Values of distance to the site's neighbours and substitution energy were calculated for 7 point defects in crystals that contain ruthenium using PET-MAD-S 1.6 in UPET and are tabulated here.

| crystal | crystal structure | defect | mean distance to neighbours (Å) | substitution energy (eV) |
|---|---|---|---|---|
| IrRuO4 | Cmmm | Sb-doped, cell of 24 atoms | 1.9923 | -1.2 |
| Al3Ru4Mo | I4/mmm | Ir-doped, cell of 32 atoms | 2.6321 | -0.5 |
| TiNbAl2Ru4 | R-3m | Hf-doped, cell of 32 atoms | 2.6794 | -0.2 |
| NbAlRu2 | Heusler | Si-doped, cell of 32 atoms | 2.6324 | 0.6 |
| Al2CuRu | P4/mmm | Ga-doped, cell of 32 atoms | 2.7498 | 0.7 |
| NiRuSi2 | P4/mmm | Ir-doped, cell of 32 atoms | 2.6884 | 0.7 |
| Al2Ru | I4/mmm | Ge-doped, cell of 48 atoms | 2.8066 | 1.1 |

There is a positive tendency: where the distance to the site's neighbours is larger, the substitution energy is usually higher. One exception is Hf-doped TiNbAl2Ru4 compared with Si-doped NbAlRu2. Its distance to the site's neighbours of 2.6794 Å exceeds the 2.6324 Å of Si-doped NbAlRu2, while its substitution energy of -0.2 eV is lower than the 0.6 eV of Si-doped NbAlRu2. Ge-doped Al2Ru shows the highest substitution energy in the table (1.1 eV). The lowest substitution energy belongs to Sb-doped IrRuO4 (-1.2 eV). A close match in distance to the site's neighbours (2.6321 Å for Ir-doped Al3Ru4Mo, 2.6324 Å for Si-doped NbAlRu2) does not carry over to substitution energy, which is -0.5 eV for Ir-doped Al3Ru4Mo and 0.6 eV for Si-doped NbAlRu2.

All defects are neutral. Their energies refer to atoms exchanged with the pure elements.